**Table of density and volume per atom for crystals that contain palladium**

The density and volume per atom of 9 crystals that contain palladium were calculated with PBE, using VASP, and are given in the table. The mean atomic mass column comes from the formula, not from the calculations.

```json
[
  {"crystal": "PdGe", "structure": "Cmmm", "density (g/cm³)": 9.0, "volume per atom (Å³)": 16.43, "mean atomic mass (u)": 89.5},
  {"crystal": "Zr2PdS3", "structure": "P-4m2", "density (g/cm³)": 6.2, "volume per atom (Å³)": 17.11, "mean atomic mass (u)": 64.2},
  {"crystal": "InPd", "structure": "Pmma", "density (g/cm³)": 10.2, "volume per atom (Å³)": 18.05, "mean atomic mass (u)": 110.6},
  {"crystal": "BePdP3", "structure": "P4mm", "density (g/cm³)": 3.8, "volume per atom (Å³)": 18.35, "mean atomic mass (u)": 41.7},
  {"crystal": "ZrPdSe4", "structure": "P6/mmm", "density (g/cm³)": 7.1, "volume per atom (Å³)": 20.15, "mean atomic mass (u)": 85.6},
  {"crystal": "Ga2PdS2", "structure": "P4mm", "density (g/cm³)": 4.9, "volume per atom (Å³)": 21.21, "mean atomic mass (u)": 62.0},
  {"crystal": "K2Be3Pd", "structure": "P-3m1", "density (g/cm³)": 2.7, "volume per atom (Å³)": 21.71, "mean atomic mass (u)": 35.3},
  {"crystal": "Sc3PdRu", "structure": "Pm-3m", "density (g/cm³)": 4.8, "volume per atom (Å³)": 23.69, "mean atomic mass (u)": 68.5},
  {"crystal": "Ga2PdTe3", "structure": "P-6m2", "density (g/cm³)": 6.0, "volume per atom (Å³)": 28.92, "mean atomic mass (u)": 104.8}
]
```

InPd has the highest density at 10.2 g/cm³. K2Be3Pd has the lowest density at 2.7 g/cm³. On the whole, mean atomic mass follows density: the higher the density, the higher the mean atomic mass, with exceptions.

One exception: the density of ZrPdSe4 is higher than that of Ga2PdTe3, 7.1 g/cm³ against 6.0 g/cm³, yet its mean atomic mass, 85.6 u, is lower than 104.8 u. The lower density of Ga2PdTe3 comes from a larger volume per atom (28.92 Å³, against 20.15 Å³ for ZrPdSe4), which more than makes up for its heavier atoms. With PBE, volumes usually come out slightly above measured values and densities slightly below.